Effective electron mass, band gap and effective hole mass across crystals of four elements

For 11 crystals of four elements, the table gives effective electron mass, band gap and effective hole mass. Everything in it was computed with LDA in Quantum ESPRESSO 7.5. For the geometries, I used structures that had already been relaxed with r2SCAN, a different method. Mean atomic mass is just worked out from the formula, so it isn't a computed result like the other columns.

| crystal | electron mass (mₑ) | band gap (eV) | mean atomic mass (u) | hole mass (mₑ) |
|---|---|---|---|---|
| NaCNO (R3m) | 0.647 | 4.23 | 16.25 | 2.32 |
| SiGeSn2O8 (Pmmm) | 0.229 | 1.11 | 38.84 | 1.67 |
| CuSeCN (P6_3mc) | 0.446 | 1.66 | 42.13 | 0.51 |
| Mg2Zn2SeS3 (Pmm2) | 0.183 | 1.97 | 44.32 | 0.75 |
| ZrHfTiO6 (P3m1) | 1.746 | 1.82 | 45.95 | 0.71 |
| Al7Sb2As2P3 (R3m) | 0.345 | 0.30 | 48.23 | 0.26 |
| K4CdAsP (R3m) | 0.231 | 0.59 | 53.53 | 1.93 |
| Ba2TiPbO6 (P4/mmm) | 0.295 | 0.71 | 62.57 | 1.23 |
| MgSc4ZnSe8 (F-43m) | 0.232 | 0.39 | 64.38 | 0.33 |
| ZnAlSbTe (R3m) | 0.086 | 0.96 | 85.43 | 0.17 |
| Mg3Cd3Te5Se (P3m1) | 0.098 | 0.53 | 93.93 | 0.25 |

As a rule, a larger effective hole mass goes along with a lower mean atomic mass in this table, though it doesn't hold for every pair. It doesn't hold for K4CdAsP and CuSeCN. With 1.93 mₑ against 0.51 mₑ, K4CdAsP has the larger effective hole mass of the two, yet its mean atomic mass (53.53 u) is higher than that of CuSeCN (42.13 u). For the 4 crystals that contain oxygen, the mean effective hole mass is 1.48 mₑ. For all the others it is 0.60 mₑ. At the top end for effective hole mass is NaCNO with 2.32 mₑ. At the bottom is ZnAlSbTe with 0.17 mₑ.